# Computed volumes per atom for crystals that contain titanium

For 10 crystals that contain titanium, the volumes per atom given below were obtained from r2SCAN-L calculations carried out in VASP. The mean atomic mass is not a result of the calculations but follows directly from the chemical formula.

| crystal | volume per atom (Å³) | mean atomic mass (u) |
|---|---|---|
| TiO2 (Fd-3m) | 24.36 | 26.6 |
| Ti2C (CdI2 type) | 13.24 | 35.9 |
| Ti3AlC (Pm-3m) | 14.46 | 36.5 |
| Ti3AlN (Pm-3m) | 13.92 | 36.9 |
| TiS2 (Fd-3m) | 19.49 | 37.3 |
| Ti3Ga (Cu3Au type) | 16.08 | 53.3 |
| Ti3SnC (Pm-3m) | 15.18 | 54.9 |
| TiCu (P4/nmm) | 14.26 | 55.7 |
| TiTaCN (Pmm2) | 10.84 | 63.7 |
| TiAu4 (I4/m) | 17.37 | 167.1 |

TiO2 and TiTaCN mark the two ends of the volume per atom range, at 24.36 Å³ and 10.84 Å³ respectively. The mean atomic mass shows no systematic dependence on the volume per atom for these crystals.